### Net spin moments per atom for a set of crystals of four elements

The table lists the net spin moments per atom of 7 crystals of four elements, calculated with r2SCAN in VASP. The crystal structures had been relaxed beforehand with a different method, PBE+U. The calculations do not provide the mean atomic mass. It is obtained from the formula of each crystal.

```
crystal      structure  net moment per atom (μB)  mean atomic mass (u)
Na4ZnFe3F12      Im-3m                     0.600                  27.6
RbCrSbO4           R-3                     0.428                  46.2
LiZr2NiF11        C2/m                     0.133                  30.5
Sr3VSn2O9         C2/c                     0.067                  46.3
BaSr2MnO5       I4/mcm                     0.000                  49.7
KMnAgO2           Ama2                     0.000                  46.8
CsRb3Co2O4         P-1                     0.000                  57.1
```

A similar mean atomic mass does not guarantee a similar net spin moment per atom. RbCrSbO4 and KMnAgO2 have a mean atomic mass of 46.2 u and 46.8 u but a net spin moment per atom of 0.428 μB and 0.000 μB. The net spin moment per atom mostly decreases as the mean atomic mass increases, so a higher mean atomic mass usually means a smaller net spin moment per atom. The tendency does not hold for RbCrSbO4 and LiZr2NiF11. Although RbCrSbO4 has a higher mean atomic mass, 46.2 u compared with 30.5 u, its net spin moment per atom of 0.428 μB is larger than the 0.133 μB of LiZr2NiF11.